Calculated band gap and surface energy of films that contain tin

The table holds calculated band gap and surface energy of 8 films that contain tin. Method: r2SCAN. Program: VASP.

| crystal | crystal structure | film | band gap (eV) | surface energy (J/m²) |
|---|---|---|---|---|
| CaRu4Sn6(001) | I-42m | 9.8 Å | 0.00 | 1.5 |
| Mg2PtSn(0001) | P6_3/mmc | 4.2 Å | 0.00 | 1.0 |
| CuAuSn(100) | I4/mmm | 8.2 Å | 0.00 | 0.9 |
| PtSn4(001) | Ccce | 6.4 Å | 0.00 | 0.6 |
| Mg3Sn(0001) | P6_3/mmc | 5.2 Å | 0.00 | 0.6 |
| AuSn4(001) | Ccce | 6.5 Å | 0.00 | 0.4 |
| PbSnS2(010) | Amm2 | 10.3 Å | 1.19 | 0.4 |
| Sn3TeSeS(11-20) | P3m1 | 8.5 Å | 1.01 | 0.1 |

Where the band gap is larger, the surface energy is mostly lower. Compare PbSnS2(010) and Sn3TeSeS(11-20). For PbSnS2(010), the band gap is 1.19 eV, for Sn3TeSeS(11-20) it is 1.01 eV. So the band gap of PbSnS2(010) is larger. But the surface energy of PbSnS2(010), 0.4 J/m², is higher than that of Sn3TeSeS(11-20), 0.1 J/m². CaRu4Sn6(001) has the highest surface energy in the table, 1.5 J/m². The lowest surface energy belongs to Sn3TeSeS(11-20), with 0.1 J/m².